Formation energy, volume per atom and net spin moment per atom for a set of crystals of space group P4/nmm

The following values of the formation energy, volume per atom and net spin moment per atom refer to 10 crystals of space group P4/nmm and were obtained from PBEsol calculations performed with VASP 6.6.1.

\begin{tabular}{lrrr}
\hline
crystal & formation energy (eV/atom) & volume per atom (Å³) & net moment per atom (μB) \\
\hline
KCrAs & -0.190 & 26.77 & 0.000 \\
PrMg2Al2 & -0.078 & 22.94 & 0.483 \\
Mn2AlCo4Ge & -0.327 & 11.20 & 1.126 \\
LaCoPS & -1.194 & 17.55 & 0.092 \\
MnCrCoRh & 0.104 & 12.28 & 1.737 \\
NdAuSO & -1.812 & 16.92 & 0.748 \\
CaMnZn2 & 0.180 & 19.68 & 0.744 \\
CeAuSb2 & -0.714 & 23.82 & 0.118 \\
GdNiSi & -0.821 & 17.47 & 2.494 \\
CrFe & 0.080 & 10.94 & 0.941 \\
\hline
\end{tabular}

In general, a larger volume per atom goes together with a smaller net spin moment per atom in this set, although the relation is not strict. The tendency does not hold for GdNiSi and CrFe. With a volume per atom of 17.47 Å³, GdNiSi exceeds CrFe (10.94 Å³) in this respect, but its net spin moment per atom of 2.494 μB is larger than that of CrFe, which is 0.941 μB. The largest volume per atom in the table belongs to KCrAs (26.77 Å³), the smallest to CrFe (10.94 Å³). The 3 crystals that contain cobalt have a mean volume per atom of 13.68 Å³, against 19.79 Å³ for the remaining entries. For LaCoPS and GdNiSi the volume per atom is nearly identical (17.55 Å³ and 17.47 Å³), while the net spin moment per atom differs noticeably (0.092 μB and 2.494 μB).